We calculated the band gap and formation energy of 10 crystals that contain germanium using revPBE as implemented in the unnamed plane-wave code, and the results are collected in the following table.

```
crystal,structure,band gap (eV),formation energy (eV/atom)
Ti3Ni3SiGe2,P-62m,0.00,-0.6882
Ti3Mo3SiGe2,P-62m,0.00,-0.4972
Ti3W3SiGe2,P-62m,0.00,-0.3688
HfGe5N8,Pm,1.45,-0.0630
ZnGeN2,Pna2_1,1.59,-0.0395
SiGe5N8,Pm,2.11,-0.0296
Si2Ge3Sn,Cc,0.34,0.0530
Si2Ge3Sn,Cm,0.00,0.0706
ZnGeN2,P3m1,0.00,0.1496
Ge5SnN8,Pm,1.19,0.2271
```

The 5 crystals that contain nitrogen have a mean band gap of 1.27 eV, while the remaining ones average 0.07 eV. The formation energy does not follow the band gap in any evident way across this set.

Band gaps calculated with revPBE are usually smaller than measured ones.